# Calculated distance to the site's neighbours, maximum gap near the Fermi level and substitution energy of point defects in crystals that contain potassium

For 10 point defects in crystals that contain potassium, the following table gives the distance to the site's neighbours, maximum gap near the Fermi level and substitution energy as calculated with PBEsol in GPAW 26.7.0.

```
crystal    crystal structure                                                             defect  mean distance to neighbours (Å)  max. gap near the Fermi level (eV)  substitution energy (eV)
KCl                rock salt                                         Te-doped, cell of 32 atoms                             3.31                                3.47                      4.05
K2CdSe2O6               R-3m                                         Bi-doped, cell of 44 atoms                             2.00                                3.39                      2.20
KMgP                  P4/nmm                                         Ba-doped, cell of 24 atoms                             3.55                                1.66                      0.27
KHS                   Pmc2_1                                          P-doped, cell of 24 atoms                             1.45                                1.63                      2.85
K3BaSe2Cl             P4/mmm                                          S-doped, cell of 28 atoms                             3.08                                1.32                      2.18
RbKTiCl6               F-43m                                         Sb-doped, cell of 36 atoms                             2.50                                1.32                      4.40
K3LiGe4                 Pnma                                         Ba-doped, cell of 32 atoms                             3.83                                1.06                     -0.25
K4HgP2                  R-3m                                         Na-doped, cell of 28 atoms                             3.55                                0.96                      0.25
KAlTe2                I4/mcm  Ge-doped, −2% biaxial strain in the (001) plane, cell of 32 atoms                             2.74                                0.80                      1.45
K2NbBiO6               Fm-3m                                         Zr-doped, cell of 40 atoms                             2.10                                0.48                     -6.74
```

The substitution energy ranges from -6.74 eV for Zr-doped K2NbBiO6 to 4.40 eV for Sb-doped RbKTiCl6. Crystals with a larger maximum gap near the Fermi level tend to have a higher substitution energy as well, though the relation is not strict. The tendency does not hold for Bi-doped K2CdSe2O6 and Sb-doped RbKTiCl6. With 3.39 eV against 1.32 eV, Bi-doped K2CdSe2O6 has the larger maximum gap near the Fermi level, yet its substitution energy is lower: 2.20 eV against 4.40 eV. Ba-doped KMgP and S-doped K3BaSe2Cl form a further exception: Ba-doped KMgP has the larger maximum gap near the Fermi level (1.66 eV against 1.32 eV), yet its substitution energy of 0.27 eV is lower than the 2.18 eV of S-doped K3BaSe2Cl. The mean substitution energy is 3.54 eV among the 3 crystals that contain chlorine and 0.00 eV among the others.